## Computed density of states near the Fermi level, outward shift of the neighbours, defect formation energy and maximum shift of a host atom of point defects in crystals that contain molybdenum

For 9 point defects in crystals that contain molybdenum, I calculated the density of states near the Fermi level, outward shift of the neighbours, defect formation energy and maximum shift of a host atom with PBEsol in VASP 6.6.1, and the results are in the table below.

```
crystal	crystal structure	defect	DOS within 0.4 eV of the Fermi level (states/eV per atom)	mean outward shift of neighbours (Å)	defect formation energy (eV)	max. shift of a host atom (Å)
ZrMoN2	P-6m2	Zr-on-Mo antisite, cell of 36 atoms	0.2	0.07	-2.700	0.07
TiNb2MoN4	Pmm2	Nb vacancy (site 2 of 2), cell of 31 atoms	0.3	0.06	1.988	0.09
TaWMoP3	P3m1	Ta-on-W antisite, cell of 24 atoms	0.4	0.02	-1.042	0.02
TiTaAl12Mo2	I4/mmm	Ta-on-Mo antisite, cell of 32 atoms	0.3	0.01	-0.179	0.02
MoS3	Imma	Mo-on-S antisite (2-fold site), cell of 32 atoms	0.5	0.01	2.502	0.82
TaWMo2N4	P2/m	Ta vacancy, cell of 31 atoms	0.4	0.00	1.801	0.12
TiNi4Mo	F-43m	Mo-on-Ti antisite, cell of 24 atoms	1.4	-0.01	0.598	0.13
WMo	CsCl type	Mo vacancy, cell of 31 atoms	0.5	-0.02	3.366	0.03
WMoSi2Ge2	P4mm	W vacancy, cell of 23 atoms	0.2	-0.04	2.806	0.07
```

Where the defect formation energy is higher, the outward shift of the neighbours tends to be smaller. Against this, the Nb vacancy in TiNb2MoN4 has a higher defect formation energy than the Ta-on-Mo antisite in TiTaAl12Mo2 (1.988 eV against -0.179 eV), while its outward shift of the neighbours is larger: 0.06 Å against 0.01 Å. The Mo vacancy in WMo has the highest defect formation energy in the table, at 3.366 eV, and the Zr-on-Mo antisite in ZrMoN2 the lowest, at -2.700 eV.

All defects here are neutral. Their energies refer to atoms exchanged with the pure elements.